Maximum gap near the Fermi level, change in volume per atom, distance to the site's neighbours and substitution energy of point defects in crystals that contain arsenic

For 14 point defects in crystals that contain arsenic, the maximum gap near the Fermi level, change in volume per atom, distance to the site's neighbours and substitution energy below were calculated with r2SCAN in VASP 6.6.1.

| crystal | crystal structure | defect | max. gap near the Fermi level (eV) | change in volume (%) | mean distance to neighbours (Å) | substitution energy (eV) |
|---|---|---|---|---|---|---|
| NaBeAs | P6_3/mmc | B-doped, cell of 24 atoms | 0.563 | -1.4 | 2.11 | 2.0 |
| AlGa2As2P | Imm2 | Se-doped, cell of 30 atoms | 1.728 | 0.5 | 2.55 | 0.8 |
| Al5As3P2 | R3m | Pb-doped, cell of 30 atoms | 0.894 | 2.7 | 2.73 | 2.5 |
| Al3CuAs2Se2 | P-4m2 | Sb-doped, cell of 32 atoms | 1.194 | 1.7 | 2.59 | 1.1 |
| AlIn3As2P2 | Cmm2 | Sn-doped, cell of 32 atoms | 0.662 | 1.6 | 2.70 | 2.1 |
| AlGa2As3 | P6_3mc | Zn-doped, cell of 36 atoms | 1.084 | -0.2 | 2.45 | 0.8 |
| AlAs | zinc blende | Mg-doped, cell of 32 atoms | 1.799 | 1.0 | 2.57 | 0.9 |
| ZnSiAs2 | I-42d | Al-doped, cell of 32 atoms | 1.505 | 0.6 | 2.43 | -0.1 |
| BeSnAs2 | I-42d | Ge-doped, cell of 32 atoms | 0.874 | -1.4 | 2.48 | 0.2 |
| Al4Ga2AsP5 | Cm | Pb-doped, cell of 36 atoms | 1.186 | 2.3 | 2.68 | 2.8 |
| CaZn2As2 | P-3m1 | Al-doped, cell of 30 atoms | 0.643 | 0.8 | 2.49 | 0.6 |
| Ga3AgAs2Se2 | P-4m2 | In-doped, cell of 32 atoms | 0.381 | 1.5 | 2.60 | 0.1 |
| In2AsP | R3m | Zn-doped, cell of 28 atoms | 0.551 | -1.8 | 2.44 | 0.7 |
| Al3GaSb3As | R3m | Sn-doped, cell of 32 atoms | 0.397 | 2.0 | 2.82 | 1.2 |

The change in volume per atom is largest for Pb-doped Al5As3P2 (2.7 %) and smallest for Zn-doped In2AsP (-1.8 %). Crystals with a larger change in volume per atom mostly have a larger distance to the site's neighbours.

One exception: Al-doped ZnSiAs2 has a larger change in volume per atom than Ge-doped BeSnAs2 (0.6 % against -1.4 %), while its distance to the site's neighbours is smaller (2.43 Å against 2.48 Å). Averaged over the 8 crystals that contain aluminium, the change in volume per atom is 1.4 %. The remaining crystals average -0.3 %. The pure elements serve as the reservoir for exchanged atoms, and every defect is neutral.